We calculated the distance to the site's neighbours and change in volume per atom of 7 point defects in crystals that contain gallium with PBE+D3 in SIESTA. The table collects the results.

| crystal | crystal structure | defect | mean distance to neighbours (Å) | change in volume (%) |
|---|---|---|---|---|
| AlGaIn2P4 | R3m | 6.25% Te | 2.789 | 2.6 |
| GaInSe2 | P-6m2 | Cd-doped, cell of 32 atoms | 2.627 | 0.0 |
| Al2GaAs3 | Imm2 | 10% Si | 2.445 | 0.1 |
| Al3Ga3SbAs5 | P3m1 | 16.7% Si | 2.453 | -0.1 |
| GaIn3N4 | P3m1 | 6.25% C | 2.174 | 0.3 |
| GaIn3Se4 | P3m1 | 25% Sb, −2% biaxial strain in the (0001) plane | 2.929 | 3.5 |
| Ga2SeS | R3m | Sb-doped, cell of 28 atoms | 2.630 | 1.8 |

In general, the distance to the site's neighbours is larger for crystals whose change in volume per atom is larger. GaIn3N4 with 6.25% C runs against this tendency: its change in volume per atom is larger than that of Cd-doped GaInSe2 (0.3 % vs. 0.0 %), but its distance to the site's neighbours is smaller (2.174 Å vs. 2.627 Å). For the 3 crystals that contain selenium, the mean distance to the site's neighbours is 2.729 Å, compared with 2.465 Å for the rest.